Results for crystals of space group Pna2_1: volume per atom and lattice parameter b

What follows is a table of 12 crystals of space group Pna2_1 together with their volume per atom and lattice parameter b, each value calculated with SevenNet-l3i5 in SevenNet 0.13.0.

```json
[
  {"crystal": "MgGeAs2", "volume per atom (Å³)": 25.63, "b (Å)": 8.47},
  {"crystal": "MgGeN2", "volume per atom (Å³)": 12.10, "b (Å)": 6.67},
  {"crystal": "MgSiP2", "volume per atom (Å³)": 21.31, "b (Å)": 8.05},
  {"crystal": "ZnSnN2", "volume per atom (Å³)": 13.96, "b (Å)": 6.82},
  {"crystal": "MgSiN2", "volume per atom (Å³)": 10.85, "b (Å)": 6.49},
  {"crystal": "CsAlSiO4", "volume per atom (Å³)": 16.99, "b (Å)": 9.45},
  {"crystal": "SiO2", "volume per atom (Å³)": 15.60, "b (Å)": 7.14},
  {"crystal": "LiGaO2", "volume per atom (Å³)": 11.24, "b (Å)": 6.46},
  {"crystal": "LiInS2", "volume per atom (Å³)": 23.55, "b (Å)": 8.18},
  {"crystal": "NaInS2", "volume per atom (Å³)": 27.71, "b (Å)": 9.00},
  {"crystal": "ZnSiN2", "volume per atom (Å³)": 10.58, "b (Å)": 6.32},
  {"crystal": "InCuO2", "volume per atom (Å³)": 18.24, "b (Å)": 6.61}
]
```

In general, a larger volume per atom goes along with a larger lattice parameter b in these crystals, with some exceptions. One exception is LiInS2 compared with CsAlSiO4. Although the volume per atom of LiInS2 is larger, at 23.55 Å³ against 16.99 Å³, its lattice parameter b of 8.18 Å is smaller than the 9.45 Å of CsAlSiO4. The 4 crystals that contain nitrogen have a mean volume per atom of 11.87 Å³, while the remaining crystals average 20.03 Å³.